**Calculation results for crystals that contain selenium, c-axis Drude plasma energy and elastic constant C11**

The table covers 6 crystals that contain selenium. Its columns give the c-axis Drude plasma energy and elastic constant C11. Every value comes from a calculation with PBE+D3(BJ) in VASP 6.6.1.

| crystal | c-axis Drude plasma energy (eV) | C11 (GPa) |
|---|---|---|
| Hf2TeSeS2 (P3m1) | 0.62 | 109 |
| TaWSe2S2 (P-6m2) | 0.62 | 194 |
| ZrTeSe (P3m1) | 0.93 | 83 |
| TiPtSe3S (P3m1) | 1.22 | 135 |
| Sn2TeSeS2 (P3m1) | 1.32 | 83 |
| TiSe2 (CdI2 type) | 2.17 | 118 |

The crystals that contain tellurium number 3. They have a mean elastic constant C11 of 92 GPa. For the rest it is 149 GPa. Sorting by the elastic constant C11 does not sort the c-axis Drude plasma energy in any clear way.